Here 16 crystals that contain aluminium are listed with bulk modulus and Poisson's ratio. These values were calculated in CP2K with PBE.

```
crystal,structure,bulk modulus (GPa),Poisson's ratio
Al2CuRh,P4/mmm,149.41,0.314
AlCuTe2,R-3m,62.22,0.308
Al2CuIr,P4/mmm,162.93,0.305
AlGaCu,half-Heusler,86.05,0.297
LiAlS2,P3m1,39.01,0.295
CsAlSO,Imma,52.48,0.275
Al2AsP,R-3m,90.64,0.265
Al2InSbP2,P3m1,60.80,0.264
InAlSb2,P3m1,41.46,0.263
Al2Cu,antifluorite,94.29,0.257
AlAs,wurtzite,66.64,0.254
Al4AsP3,Amm2,78.06,0.253
Sc4Al3Ru,Im-3m,93.33,0.249
AlN,P6_3/mmc,200.44,0.243
GaAlSb2,R3m,46.18,0.237
AlBSb2,R3m,60.66,0.219
```

Of the crystals in the table, AlN has the highest bulk modulus, at 200.44 GPa. The lowest bulk modulus belongs to LiAlS2, at 39.01 GPa. The bulk modulus does not follow the Poisson's ratio in any clear way here. The 4 crystals that contain antimony have a mean bulk modulus of 52.27 GPa. For the others the mean is 97.96 GPa.